# Table of Debye temperature, mean nearest-neighbour distance and density of states near the Fermi level for crystals of two elements

The table below lists the Debye temperature, mean nearest-neighbour distance and density of states near the Fermi level of 11 crystals of two elements, calculated with PBE+D3(BJ) in VASP.

| crystal | structure | elastic Debye temperature (K) | mean nearest-neighbour distance (Å) | DOS within 0.2 eV of the Fermi level (states/eV per atom) |
|---|---|---|---|---|
| LuH2 | fluorite | 394 | 2.152 | 0.2 |
| LaH2 | fluorite | 340 | 2.423 | 0.3 |
| PtSe2 | CdI2 type | 258 | 2.526 | 0.2 |
| ZrTe2 | CdI2 type | 210 | 2.887 | 0.3 |
| InSe | rock salt | 172 | 2.920 | 0.5 |
| InSe | NiAs type | 226 | 2.934 | 0.3 |
| PtPb2 | I4/mmm | 105 | 2.961 | 0.6 |
| PdPb2 | I4/mmm | 124 | 2.964 | 0.6 |
| La3Sn | Cu3Au type | 204 | 3.509 | 1.3 |
| La3In | Cu3Au type | 182 | 3.526 | 1.3 |
| La3Pb | Cu3Au type | 181 | 3.536 | 1.3 |

As a rule, though not without exceptions, a higher Debye temperature is accompanied by a lower density of states near the Fermi level. A counterexample is provided by La3Sn and InSe (rock salt). The former has the higher Debye temperature, 204 K as opposed to 172 K, but the higher density of states near the Fermi level, 1.3 states/eV per atom as opposed to 0.5 states/eV per atom. La3In and PtPb2 also depart from the tendency. The Debye temperature of La3In is higher (182 K compared with 105 K), but its density of states near the Fermi level is higher, at 1.3 states/eV per atom against 0.6 states/eV per atom for PtPb2. Among the entries, LuH2 has the highest Debye temperature, at 394 K, and PtPb2 has the lowest Debye temperature, at 105 K. Taken as a group, the 3 crystals that contain lead have a mean Debye temperature of 137 K, against 248 K for the rest of the table.